The data set covers 9 films with (110) faces. For each of them it gives the mean nearest-neighbour distance and work function, calculated with PBEsol using VASP 6.6.1.

```
crystal        crystal structure    film  mean nearest-neighbour distance (Å)  work function (eV)
NbInNi2(110)              P4/mmm   8.9 Å                                 2.51                 4.3
Ni2CuIr(110)                Pmmm   6.3 Å                                 2.49                 5.3
CeS(110)               rock salt  11.9 Å                                 2.76                 2.4
LiAl2Rh(110)             Heusler   6.4 Å                                 2.54                 4.2
NbAlCoRu(110)               P4mm   6.5 Å                                 2.51                 4.6
In(110)                      bcc  15.7 Å                                 3.22                 4.0
LiMg2Pt(110)             Heusler  11.3 Å                                 2.70                 3.9
MgAgSb(110)         half-Heusler   4.6 Å                                 2.69                 3.9
AlGaNiPd(110)               P4mm   4.2 Å                                 2.47                 4.8
```

Of all entries, In(110) has the largest mean nearest-neighbour distance (3.22 Å) and AlGaNiPd(110) the smallest (2.47 Å). Crystals with a larger work function mostly have a smaller mean nearest-neighbour distance, though not every pair follows this. Not every pair follows this. In(110) has a larger work function than LiMg2Pt(110), 4.0 eV against 3.9 eV, yet its mean nearest-neighbour distance is larger: 3.22 Å against 2.70 Å.